Calculated minimum optical phonon frequency, maximum zone-centre phonon frequency without LO shift and density across crystals that contain cadmium

MACE was used to compute the minimum optical phonon frequency, maximum zone-centre phonon frequency without LO shift and density of 11 crystals that contain cadmium with MACE-MPA-0+D3(BJ). The table collects the results.

```
crystal             min. optical phonon at Γ (cm⁻¹)  max. phonon at Γ, no LO shift (cm⁻¹)  density (g/cm³)
Mg2Zn3CdO6 (Cm)                               62.12                                   567              4.9
CdS (wurtzite)                                32.56                                   289              4.7
CdGeAs2 (I-42d)                               31.10                                   251              5.5
ZnCdTeSe (R3m)                                29.04                                   177              5.6
Cd3HgBr3Cl5 (Cm)                              27.68                                   226              4.9
MgZn2CdTe4 (Pm)                               26.85                                   258              5.1
Cd2AsBr (P3m1)                                25.72                                   213              5.0
HgCdSe2 (P3m1)                                23.43                                   171              6.7
MgZn3CdTe5 (R3m)                              22.02                                   270              5.2
Sr3Nb2CdO9 (P-3m1)                          -169.39                                   834              5.5
BeCd3O4 (P3m1)                              -226.90                                   918              6.1
```

The maximum zone-centre phonon frequency without LO shift ranges from 171 cm⁻¹ for HgCdSe2 up to 918 cm⁻¹ for BeCd3O4. The maximum zone-centre phonon frequency without LO shift and the minimum optical phonon frequency show no clear link in this table. Split the table in two. The 3 crystals that contain oxygen average 773 cm⁻¹ in maximum zone-centre phonon frequency without LO shift, the rest 232 cm⁻¹. Not every frequency in the table is a real one. The negative entries are imaginary frequencies. They signal that the structure is not stable in this arrangement.